8 crystals of three elements. Columns: transverse speed of sound and mean nearest-neighbour distance. Values calculated with LDA, run in GPAW.

```
crystal,transverse speed of sound (km/s),mean nearest-neighbour distance (Å)
ScB2C2 (P4/mbm),6.008,1.69
Sc3InC (Pm-3m),4.325,2.41
AlInAs2 (R3m),2.636,2.48
In2AsP (P3m1),2.382,2.55
LuZnSn (half-Heusler),1.849,2.74
AlInBi2 (P-4m2),1.644,2.77
TiTaNb2 (Heusler),1.601,2.79
LiAlTe2 (R-3m),2.438,2.81
```

Crystals with a higher transverse speed of sound mostly have a smaller mean nearest-neighbour distance. Counterexample: transverse speed of sound of LiAlTe2 is higher than that of LuZnSn (2.438 km/s, 1.849 km/s), yet the mean nearest-neighbour distance of LiAlTe2 is larger (2.81 Å, 2.74 Å).